Each of the 13 point defects in crystals that contain oxygen below was calculated with r2SCAN+rVV10 in the unnamed plane-wave code, and the table gives the resulting maximum atomic spin moment and gap between filled and empty levels. The crystal structures were relaxed beforehand with r2SCAN, a different method from the one used for these values.

| crystal | crystal structure | defect | max. spin moment of an atom (μB) | gap between filled and empty levels (eV) |
|---|---|---|---|---|
| CrFeO3 | R-3 | Ni-doped, cell of 40 atoms | 3.77 | 0.0 |
| BaNi2As2O8 | R-3 | In-doped, cell of 52 atoms | 1.68 | 0.0 |
| Sr3Ti2O7 | I4/mmm | In-doped, cell of 48 atoms | 0.11 | 0.0 |
| Ag3SeNO3 | R3c | Ge-doped, cell of 32 atoms | 0.50 | 0.1 |
| ZrO2 | Pca2_1 | Zr vacancy, cell of 23 atoms | 0.88 | 0.2 |
| HfSn3O8 | C222 | Sn vacancy (site 1 of 2), cell of 35 atoms | 0.76 | 0.3 |
| MnIn2O4 | spinel | N-doped, cell of 28 atoms | 4.07 | 0.3 |
| Li2CuWMoO8 | P1 | Li vacancy (site 2 of 2), cell of 25 atoms | 0.93 | 0.3 |
| Al5HO8 | P6_3mc | Si-doped, cell of 28 atoms | 0.16 | 0.6 |
| SiO2 | C2/c | Bi-doped, cell of 24 atoms | 0.24 | 0.7 |
| ZrTiPb2O6 | P4mm | In-doped, cell of 30 atoms | 0.16 | 0.9 |
| Li6BrClO2 | P4/mmm | Ni-doped, cell of 30 atoms | 0.78 | 1.0 |
| Ni2SiO4 | spinel | S-doped, cell of 28 atoms | 1.70 | 1.3 |

Sorted by maximum atomic spin moment, the crystals show no clear pattern in their gaps between filled and empty levels. A similar maximum atomic spin moment does not mean a similar gap between filled and empty levels: In-doped BaNi2As2O8 and S-doped Ni2SiO4 have maximum atomic spin moments of 1.68 μB and 1.70 μB but gaps between filled and empty levels of 0.0 eV and 1.3 eV.